Crystals of space group R-3m and their calculated volume per atom, elastic constant C33, elastic constant C13 and shear modulus

The following values of volume per atom, elastic constant C33, elastic constant C13 and shear modulus were obtained from PET-MAD-S 1.6 calculations in UPET for 13 crystals of space group R-3m.

```
crystal    volume per atom (Å³)  C33 (GPa)  C13 (GPa)  shear modulus (GPa)
Mg4AlSb                   24.97       91.8       22.7                   30
NaLi4F5                    8.84      140.9       31.4                   44
MgAl                      18.80      110.0       32.0                   31
In2TeSe                   27.75       66.6       34.7                   18
GaInSb2                   25.78       69.0       45.9                   23
BaCdF4                    16.22      125.0       61.1                   13
Sc2GeS                    19.49      127.6       62.9                   49
YSc2Ga2N5                 11.14      401.8       92.6                   96
HfZnN2                    10.99      340.4       98.7                   90
Ta2GeC                    14.24      252.5      107.3                   66
Ta2Nb3P5                  16.43      211.5      124.7                   56
Zr2Ti2CN3                 11.06      435.8      150.8                  163
TaNb6N7                   10.83      320.1      222.2                   79
```

The volume per atom ranges from 8.84 Å³ for NaLi4F5 to 27.75 Å³ for In2TeSe. On the whole, a higher elastic constant C33 goes together with a smaller volume per atom in this table. The tendency does not hold for every pair. For YSc2Ga2N5, the elastic constant C33 is higher than for NaLi4F5 (401.8 GPa and 140.9 GPa), but the volume per atom is larger (11.14 Å³ and 8.84 Å³). For the 4 crystals that contain nitrogen, the volume per atom averages 11.01 Å³. The other crystals average 19.17 Å³.